Results table: minimum direct gaps of crystals of three elements

For 9 crystals of three elements, the minimum direct gaps were calculated in SIESTA 5.4.2 at the LDA level and are listed below. Relaxation of the crystal structures had been carried out with rev-vdW-DF2 beforehand. The column for mean atomic mass follows from each formula and is not an output of the calculations.

```
crystal          minimum direct gap (eV)  mean atomic mass (u)
MgSnO2 (P2_1/m)                      2.2                 43.75
TiPbCl6 (R3)                         2.0                 58.47
B6AsN5 (R32)                         1.5                 17.48
Mg3PbO4 (I4mm)                       1.3                 43.01
CdSn5O6 (P4mm)                       1.0                 66.83
PdPtS4 (P2_1/c)                      0.8                 71.62
CdPTe3 (R-3)                         0.5                105.24
MgGeTe3 (Pm)                         0.3                 95.95
Sc4Te3S3 (Cm)                        0.2                 65.88
```

At the top of the minimum direct gap range sits MgSnO2 with 2.2 eV. At the bottom is Sc4Te3S3 with 0.2 eV. By and large, minimum direct gap decreases as mean atomic mass increases across these crystals. One exception: MgSnO2 has the higher mean atomic mass (43.75 u against 17.48 u for B6AsN5), yet its minimum direct gap (2.2 eV) is larger than that of B6AsN5 (1.5 eV). Close in mean atomic mass (43.75 u vs. 43.01 u), MgSnO2 and Mg3PbO4 still differ clearly in minimum direct gap: 2.2 eV against 1.3 eV. Mean minimum direct gap: 0.3 eV for the 3 crystals that contain tellurium, 1.5 eV for all others.